Here we present volume per atom and formation energy for 10 crystals of space group R-3m, all calculated with PET-OMat-S in UPET 0.3.1.

| crystal | volume per atom (Å³) | formation energy (eV/atom) |
|---|---|---|
| CrNi3 | 10.91 | 0.05 |
| TaNb3N4 | 11.02 | -0.91 |
| Zr5SiN8 | 12.86 | -1.33 |
| TaRu3 | 14.80 | -0.18 |
| Al7Cu | 15.70 | -0.03 |
| Zn4CdFeAu2 | 15.91 | -0.03 |
| Y2Zn17 | 16.12 | -0.24 |
| Ag3Pd3Sn2 | 18.00 | -0.26 |
| KCrSe2 | 23.97 | -0.83 |
| AgAuPb6 | 28.50 | 0.06 |

In this table, the formation energy and the volume per atom show no clear relation. The volume per atom ranges from 10.91 Å³ for CrNi3 to 28.50 Å³ for AgAuPb6.